Computed density and Fermi velocity for a set of crystals of space group Pmm2

For 7 crystals of space group Pmm2, the density and Fermi velocity were computed with PBEsol. The program used was GPAW. The table summarises the results.

| crystal | density (g/cm³) | mean Fermi velocity (×10⁵ m/s) |
|---|---|---|
| FeCoNiPt | 12.7 | 2.79 |
| WMoSiN | 10.6 | 3.72 |
| Fe3Co | 9.5 | 2.71 |
| TiGeSnC | 5.5 | 3.87 |
| TiNbSi2 | 5.5 | 4.59 |
| GeSiC2 | 4.5 | 7.63 |
| MnFeCoNi | 8.9 | 2.28 |

There is a general tendency for the density to be lower where the Fermi velocity is higher. The tendency does not hold for every pair. Compare FeCoNiPt and MnFeCoNi: FeCoNiPt has the higher Fermi velocity (2.79 ×10⁵ m/s against 2.28 ×10⁵ m/s), while its density is higher (12.7 g/cm³ against 8.9 g/cm³). If we separate the 3 crystals that contain iron from the rest, we find an average density of 10.4 g/cm³ for this group and 6.5 g/cm³ for the remaining crystals. The density ranges from 4.5 g/cm³ for GeSiC2 to 12.7 g/cm³ for FeCoNiPt. It should be kept in mind that such calculations cannot show whether every one of these crystals can be made, and some of them exist only on paper.